**Crystals that contain gold: Debye temperature, Poisson's ratio and Young's modulus**

Listed here are 9 crystals that contain gold with their Debye temperature, Poisson's ratio and Young's modulus, calculated at the PET-OMAD-S level using UPET.

```
crystal               elastic Debye temperature (K)  Poisson's ratio  Young's modulus (GPa)
Y3CuAu2 (P-3m1)                                 225           0.3283                  87.01
Al2CuAu (P2/m)                                  322           0.3185                 130.99
BeAu (CsCl type)                                270           0.3591                 129.73
La2Al2Au6SiSn (C2/m)                            212           0.3520                  91.43
AuSb4 (C2/c)                                    147           0.3840                  40.22
MgAu3 (Cu3Au type)                              184           0.3927                  83.16
Ga2Au (antifluorite)                            138           0.4336                  33.59
LuSc3Au4Sn4 (P-43m)                             245           0.3047                 109.02
Cu4Au3 (Imm2)                                   221           0.3920                 100.31
```

Among these crystals, the Poisson's ratio reaches its maximum of 0.4336 for Ga2Au and its minimum of 0.3047 for LuSc3Au4Sn4. The table shows a general trend of lower Poisson's ratios in crystals with higher Debye temperatures. The tendency does not hold for BeAu and Y3CuAu2. The Debye temperature is 270 K for BeAu and 225 K for Y3CuAu2, so it is higher for BeAu, whereas the Poisson's ratio of BeAu (0.3591) is higher than that of Y3CuAu2 (0.3283).